# Results for films that contain iodine: ionisation energy, electron affinity and minimum direct gap

Here we collect ionisation energy, electron affinity and minimum direct gap of 7 films that contain iodine, each value calculated with PBE0@PBE using GPAW 26.7.0. The structures come from an earlier relaxation with r2SCAN, a different method from the one used here.

| crystal | crystal structure | film | ionisation energy (eV) | electron affinity (eV) | minimum direct gap (eV) |
|---|---|---|---|---|---|
| Li3ICl2(110) | I4/mmm | 8.2 Å | 7.59 | 1.006 | 6.6 |
| CsBaI3(010) | Pnma | 5.2 Å | 7.48 | 1.732 | 5.8 |
| NaIO4(001) | I4_1/a | 14.7 Å | 9.96 | 4.943 | 5.0 |
| BiSI(010) | Pnma | 6.3 Å | 6.55 | 3.487 | 3.1 |
| Ca2PI(11-20) | R-3m | 17.2 Å | 4.67 | 1.664 | 3.0 |
| InI(100) | Cmcm | 9.5 Å | 5.91 | 2.956 | 2.9 |
| Cs2TeI6(111) | Fm-3m | 13.4 Å | 6.54 | 3.759 | 2.9 |

We see a general tendency for a larger minimum direct gap to go with a higher ionisation energy. Compare Ca2PI(11-20) with Cs2TeI6(111): the minimum direct gap of Ca2PI(11-20) is larger (3.0 eV against 2.9 eV), and still its ionisation energy is lower, at 4.67 eV against 6.54 eV.